### Calculated mean nearest-neighbour distance and band gap for films with (10-10) faces that contain antimony

With r2SCAN in the unnamed plane-wave code, the mean nearest-neighbour distance and band gap were calculated for 10 films with (10-10) faces that contain antimony. The results are listed in the table.

```json
[
  {"crystal": "Al3In3SbAs3P2(10-10)", "crystal structure": "P31m", "film": "18.6 Å", "mean nearest-neighbour distance (Å)": 2.469, "band gap (eV)": 1.37},
  {"crystal": "Al3In3Sb2AsP3(10-10)", "crystal structure": "P31m", "film": "12.6 Å", "mean nearest-neighbour distance (Å)": 2.485, "band gap (eV)": 0.97},
  {"crystal": "Al2Ga2In2Sb3As3(10-10)", "crystal structure": "–", "film": "7 Å, Sb at the surface", "mean nearest-neighbour distance (Å)": 2.531, "band gap (eV)": 0.44},
  {"crystal": "In6SbAs2P3(10-10)", "crystal structure": "P31m", "film": "13.0 Å", "mean nearest-neighbour distance (Å)": 2.575, "band gap (eV)": 1.17},
  {"crystal": "In6SbAs3P2(10-10)", "crystal structure": "P31m", "film": "19.3 Å", "mean nearest-neighbour distance (Å)": 2.596, "band gap (eV)": 0.88},
  {"crystal": "CuAuSnSb(10-10)", "crystal structure": "–", "film": "7 Å, Sb at the surface", "mean nearest-neighbour distance (Å)": 2.612, "band gap (eV)": 0.00},
  {"crystal": "Al2Ga3InSb6(10-10)", "crystal structure": "P31m", "film": "19.7 Å", "mean nearest-neighbour distance (Å)": 2.663, "band gap (eV)": 0.87},
  {"crystal": "Ca3Ag3SbAs2(10-10)", "crystal structure": "P-62m", "film": "6.2 Å", "mean nearest-neighbour distance (Å)": 2.753, "band gap (eV)": 0.00},
  {"crystal": "Zr6ZnSb2(10-10)", "crystal structure": "P-62m", "film": "6.6 Å", "mean nearest-neighbour distance (Å)": 2.822, "band gap (eV)": 0.00},
  {"crystal": "Cs3K2AgSb2(10-10)", "crystal structure": "R-3m", "film": "8.9 Å", "mean nearest-neighbour distance (Å)": 3.240, "band gap (eV)": 0.00}
]
```

Of these crystals, 6 contain indium. Their mean band gap is 0.95 eV. For the others, it is 0.00 eV. The band gap and the mean nearest-neighbour distance tend to move in opposite directions. A larger band gap is mostly found with a smaller mean nearest-neighbour distance. Against this tendency, the mean nearest-neighbour distance of In6SbAs3P2(10-10) (2.596 Å) is larger than that of Al2Ga2In2Sb3As3(10-10) (2.531 Å), although In6SbAs3P2(10-10) has a larger band gap (0.88 eV against 0.44 eV).